# Calculated minimum direct gap and formation energy of crystals that contain oxygen

Below are 8 crystals that contain oxygen. Their minimum direct gap and formation energy were calculated with LDA. The program was GPAW. The mean atomic mass comes from the formula alone. No calculation was needed for it.

```
crystal	structure	minimum direct gap (eV)	mean atomic mass (u)	formation energy (eV/atom)
ZrO2	Pca2_1	4.033	41.07	-3.876
MgSi2GeO6	R3	3.342	24.91	-2.615
Hf4SO7	P1	3.270	71.50	-3.516
Zr2TiSiO8	Pmm2	2.310	32.20	-3.291
Ta2O5	C2/m	1.988	63.13	-3.154
Mg2ZrSnS2O4	I4/m	1.762	38.67	-1.971
ZrTiGe2O6	Fm-3m	1.746	38.03	-2.333
ZnCu2O4	I4_1/amd	0.375	36.64	-0.936
```

As a rule, a higher formation energy goes with a smaller minimum direct gap in this table. Compare MgSi2GeO6 with Zr2TiSiO8. MgSi2GeO6 has a formation energy of -2.615 eV/atom, Zr2TiSiO8 one of -3.291 eV/atom. Still, MgSi2GeO6 has a larger minimum direct gap, with 3.342 eV against 2.310 eV.